**Calculated band gap and volume per atom, crystals with the zinc-blende structure**

The table covers 18 crystals with the zinc-blende structure. Their band gap and volume per atom were not measured but calculated, using r2SCAN+D3(BJ) as implemented in GPAW 26.7.0. Unlike the other columns, the mean atomic mass came directly from the formula of each crystal.

<table>
<tr><th>crystal</th><th>mean atomic mass (u)</th><th>band gap (eV)</th><th>volume per atom (Å³)</th></tr>
<tr><td>BN</td><td>12.4</td><td>5.016</td><td>5.834</td></tr>
<tr><td>SiC</td><td>20.0</td><td>1.742</td><td>10.301</td></tr>
<tr><td>MgO</td><td>20.2</td><td>4.403</td><td>11.802</td></tr>
<tr><td>AlN</td><td>20.5</td><td>3.990</td><td>10.391</td></tr>
<tr><td>BP</td><td>20.9</td><td>1.400</td><td>11.549</td></tr>
<tr><td>ZnO</td><td>40.7</td><td>1.152</td><td>11.645</td></tr>
<tr><td>GaN</td><td>41.9</td><td>2.192</td><td>11.611</td></tr>
<tr><td>BAs</td><td>42.9</td><td>1.367</td><td>13.537</td></tr>
<tr><td>BeSe</td><td>44.0</td><td>3.094</td><td>16.963</td></tr>
<tr><td>MgSe</td><td>51.6</td><td>3.410</td><td>25.900</td></tr>
<tr><td>BSb</td><td>66.3</td><td>0.848</td><td>17.733</td></tr>
<tr><td>CdS</td><td>72.2</td><td>1.550</td><td>24.927</td></tr>
<tr><td>GaSe</td><td>74.3</td><td>0.000</td><td>27.932</td></tr>
<tr><td>GeSn</td><td>95.7</td><td>0.000</td><td>28.290</td></tr>
<tr><td>CdSe</td><td>95.7</td><td>1.058</td><td>28.277</td></tr>
<tr><td>CdTe</td><td>120.0</td><td>1.239</td><td>34.320</td></tr>
<tr><td>HgI</td><td>163.7</td><td>0.000</td><td>46.367</td></tr>
<tr><td>PbTe</td><td>167.4</td><td>0.681</td><td>47.433</td></tr>
</table>

In most pairs of crystals, the one with the larger band gap had the lower mean atomic mass. MgSe and BP did not fit this. The band gap of MgSe was larger (3.410 eV against 1.400 eV), but its mean atomic mass, 51.6 u, was higher than the 20.9 u of BP. CdS compared with ZnO is an exception too. Although the band gap of CdS is larger (1.550 eV against 1.152 eV), its mean atomic mass is higher: 72.2 u against 40.7 u. Of the crystals in the table, 3 contain nitrogen. Their mean band gap was 3.733 eV, against 1.463 eV for the others. The band gap did not change in one direction along the series CdS 1.550 eV, CdSe 1.058 eV, CdTe 1.239 eV, although only one element moved down its group.